Table of lattice parameter a and Fermi velocity for crystals of the WC type

We calculated the lattice parameter a and Fermi velocity of 10 crystals of the WC type with r2SCAN, using VASP 6.6.1, and collected the results in the table below.

```
crystal  a (Å)  mean Fermi velocity (×10⁵ m/s)
FeNi     2.494                           3.740
TiCu     2.697                           2.927
IrRu     2.722                           5.388
AlW      2.832                           6.708
WSi      3.128                           5.059
WS       3.142                           5.788
InPd     3.174                           7.851
NbS      3.298                           5.780
InP      3.831                           8.785
SnS      3.857                           7.399
```

There is a tendency for a larger lattice parameter a to come with a higher Fermi velocity, with some exceptions. For NbS against AlW it works the other way: the larger lattice parameter a belongs to NbS (3.298 Å against 2.832 Å), but the Fermi velocity of NbS is lower (5.780 ×10⁵ m/s against 6.708 ×10⁵ m/s).

Of all the crystals listed, InP has the highest Fermi velocity at 8.785 ×10⁵ m/s, while TiCu has the lowest at 2.927 ×10⁵ m/s. A good pair to compare is WSi and InPd. Their lattice parameters a are close, at 3.128 Å and 3.174 Å, while their Fermi velocities are well apart, at 5.059 ×10⁵ m/s and 7.851 ×10⁵ m/s.